## Calculated change in volume per atom and distance to the site's neighbours of point defects in crystals that contain fluorine

This table holds calculated change in volume per atom and distance to the site's neighbours of 10 point defects in crystals that contain fluorine. Method: CHGNet 0.3.0+D3(BJ), program: the chgnet package.

```
crystal    crystal structure                                                             defect  change in volume (%)  mean distance to neighbours (Å)
BiF5                    I4/m                                         Hf-doped, cell of 24 atoms                  -4.3                            2.020
BiTeF                 P6_3mc                                         Sb-doped, cell of 24 atoms                  -0.4                            3.043
Na2CaOF2              P4/mmm  La-doped, +1% biaxial strain in the (001) plane, cell of 24 atoms                   2.3                            2.378
KMnF3       cubic perovskite                                         Cu-doped, cell of 40 atoms                  -1.5                            2.092
BaMgF4                Cmc2_1                                                           12.5% Cl                   9.8                            2.367
BaClF                 P4/nmm                                         Br-doped, cell of 24 atoms                   1.1                            3.365
AsPN2F4                   Cm                                          C-doped, cell of 24 atoms                   1.3                            1.757
BaAgSeF               P4/nmm                                         Rb-doped, cell of 32 atoms                   1.0                            2.766
BaAlBO3F2              P-62c                                                             25% La                  -2.2                            2.756
KNiF3       cubic perovskite                                         Bi-doped, cell of 30 atoms                   7.8                            2.282
```

The change in volume per atom does not follow the distance to the site's neighbours in any clear way here. With almost equal distance to the site's neighbours (2.378 Å and 2.367 Å), La-doped Na2CaOF2 and BaMgF4 with 12.5% Cl still differ in change in volume per atom, at 2.3 % and 9.8 %.